**Computed bulk modulus, minimum optical phonon frequency and volume per atom of crystals of space group Pmmm**

Here are bulk modulus, minimum optical phonon frequency and volume per atom for 10 crystals of space group Pmmm. The calculations used MACE-MPA-0 and were carried out in MACE 0.3.16.

\begin{tabular}{lrrr}
\hline
crystal & bulk modulus (GPa) & min. optical phonon at Γ (cm⁻¹) & volume per atom (Å³) \\
\hline
TaInB4 & 204.3 & -161 & 10.239 \\
Fe2Co3Pd3 & 172.0 & 105 & 13.181 \\
Mn2Fe3Ni7 & 174.9 & 106 & 11.475 \\
V4CN3 & 304.3 & 32 & 8.689 \\
Fe5Ni4Pt & 184.0 & 50 & 12.004 \\
TiCoCuPt & 201.5 & 138 & 13.271 \\
Lu2CoIrC2 & 158.1 & 67 & 14.913 \\
MnNi4Pd2Pt & 183.4 & 96 & 13.067 \\
Sr2MnAlO5F & 132.3 & 100 & 11.531 \\
CoPd3Si8 & 138.9 & 28 & 15.426 \\
\hline
\end{tabular}

The bulk moduli and the minimum optical phonon frequencies in this table are not clearly related. TaInB4 and TiCoCuPt have nearly the same bulk modulus, 204.3 GPa and 201.5 GPa. Their minimum optical phonon frequencies differ clearly, at -161 cm⁻¹ and 138 cm⁻¹. The minimum optical phonon frequency ranges from -161 cm⁻¹ for TaInB4 to 138 cm⁻¹ for TiCoCuPt. Phonon frequencies below zero in this table are imaginary frequencies written as negative numbers. Such a frequency shows that the structure is not stable as given.